Calculations with PBEsol in Quantum ESPRESSO 7.5 give the band gap and maximum zone-centre phonon frequency without LO shift of the 8 crystals of space group Pnma listed in the table below. One column stands apart: the mean atomic mass is fixed by the formula and is not a result of the calculations.

```
crystal  band gap (eV)  mean atomic mass (u)  max. phonon at Γ, no LO shift (cm⁻¹)
PbCO3            3.250                    53                               1464.37
GaHO2            3.610                    26                               2636.20
BaCl2            4.881                    69                                204.78
MgH2             1.732                     9                               1232.39
LiMgN            2.303                    15                                606.87
SrH2             2.857                    30                               1058.01
PbBr2            3.042                   122                                144.64
BaI2             3.144                   130                                109.99
```

The highest maximum zone-centre phonon frequency without LO shift in the table belongs to GaHO2 (2636.20 cm⁻¹), the lowest to BaI2 (109.99 cm⁻¹). On the whole, the mean atomic mass is lower where the maximum zone-centre phonon frequency without LO shift is higher. This is a tendency, not a strict law. One departure from the rule is found in PbCO3, whose maximum zone-centre phonon frequency without LO shift of 1464.37 cm⁻¹ is higher than the 606.87 cm⁻¹ of LiMgN, while its mean atomic mass of 53 u is higher than the 15 u of LiMgN. GaHO2 and MgH2 also do not follow the tendency. With 2636.20 cm⁻¹, the maximum zone-centre phonon frequency without LO shift of GaHO2 is higher than the 1232.39 cm⁻¹ of MgH2, while the mean atomic mass of GaHO2, 26 u, is higher than that of MgH2, 9 u. Averaged over the 3 crystals that contain hydrogen, the maximum zone-centre phonon frequency without LO shift comes to 1642.20 cm⁻¹, compared with 506.13 cm⁻¹ for the rest.